With r2SCAN in VASP, the densities of states near the Fermi level were calculated for 10 crystals that contain niobium, and the table collects the results. All structures used here had previously been relaxed with PBE. Only the mean atomic mass is taken directly from the formula.

| crystal | mean atomic mass (u) | DOS within 0.2 eV of the Fermi level (states/eV per atom) |
|---|---|---|
| Ti2NbAl5 (Pmm2) | 40.44 | 0.435 |
| NbO2 (rutile) | 41.63 | 0.492 |
| Ba2NbRuO6 (P4/mmm) | 56.46 | 0.203 |
| NbAl (I4_1/amd) | 59.94 | 0.529 |
| Nb3Co2NiSi3 (P3m1) | 59.95 | 0.497 |
| ZrHfNb2MoN5 (Imm2) | 62.15 | 0.344 |
| NbCo3 (P6_3/mmc) | 67.43 | 0.867 |
| NbW2CN2 (P3m1) | 83.44 | 0.330 |
| Hf7Nb2 (P-6m2) | 159.47 | 0.955 |
| NbW6 (Fmmm) | 170.85 | 0.374 |

No clear relation between mean atomic mass and density of states near the Fermi level emerges from the table.